## Minimum direct gap, electron affinity and ionisation energy of films that contain magnesium

For this exercise I calculated the minimum direct gap, electron affinity and ionisation energy of 8 films that contain magnesium with PBE+D3, running GPAW, and collected the results in the table below. Before these calculations, I relaxed the crystal structures with a different method, PBEsol.

| crystal | crystal structure | film | minimum direct gap (eV) | electron affinity (eV) | ionisation energy (eV) |
|---|---|---|---|---|---|
| Mg3H2Cl4(100) | I4/mmm | 14.6 Å | 4.13 | 3.49 | 7.615 |
| MgCdSe2(110) | I-42d | 8.5 Å | 2.09 | 3.94 | 6.034 |
| Mg2ZnCdO4(11-20) | P3m1 | 6.6 Å | 1.77 | 4.00 | 5.770 |
| MgTe(10-10) | P6_3mc | 11.8 Å | 1.91 | 3.84 | 5.749 |
| Mg2AsCl(11-20) | R3m | 8.7 Å | 0.98 | 4.38 | 5.290 |
| MgSiAs2(110) | I-42d | 12.6 Å | 0.99 | 4.26 | 5.231 |
| MgGeN2(11-20) | P3m1 | 9.6 Å | 0.88 | 3.92 | 4.799 |
| MgO(110) | rock salt | 17.9 Å | 2.20 | 2.42 | 4.628 |

I see a tendency for minimum direct gap and electron affinity to move in opposite directions, with some exceptions. Not every pair fits. The electron affinity of Mg2ZnCdO4(11-20) is larger than that of MgGeN2(11-20) (4.00 eV against 3.92 eV), although the minimum direct gap of Mg2ZnCdO4(11-20) is larger (1.77 eV against 0.88 eV). Of all entries, Mg2AsCl(11-20) has the largest electron affinity, at 4.38 eV, and MgO(110) the smallest, at 2.42 eV.